## Calculated ionisation energy, electron affinity and minimum direct gap of films with (001) faces

This table gathers ionisation energy, electron affinity and minimum direct gap for 10 films with (001) faces. All of them came from HSE06@PBE calculations run in GPAW 26.7.0. The calculations started from structures that had already been relaxed with PBE.

```
crystal      crystal structure                     film  ionisation energy (eV)  electron affinity (eV)  minimum direct gap (eV)
AgBr(001)            rock salt                   14.6 Å                    6.41                     4.3                     3.48
Si2SO3(001)                  –    7 Å, S at the surface                    7.90                     3.8                     4.16
SnS2(001)                Fd-3m                    5.3 Å                    6.65                     4.6                     2.11
PbF2(001)                 Pnma                   15.7 Å                    7.57                     1.9                     5.91
PbS(001)             rock salt                   18.1 Å                    4.83                     3.3                     1.56
Rb2KI3(001)                  –  11 Å, Rb at the surface                    6.17                     1.4                     4.80
ZrGeO4(001)             I4_1/a                    5.3 Å                    8.69                     3.4                     5.46
HfO2(001)               rutile                   14.6 Å                    6.84                     1.6                     5.21
AlGaO3(001)               C2/m                    5.6 Å                    8.41                     5.1                     3.54
Si(001)                   Cmcm         12.8 Å, H-capped                    4.76                     3.6                     1.20
```

Broadly, the crystals with the larger minimum direct gaps were also those with the higher ionisation energies. One exception was HfO2(001) compared with AlGaO3(001). Its minimum direct gap was larger, at 5.21 eV versus 3.54 eV, but its ionisation energy, at 6.84 eV, was lower than the 8.41 eV of AlGaO3(001).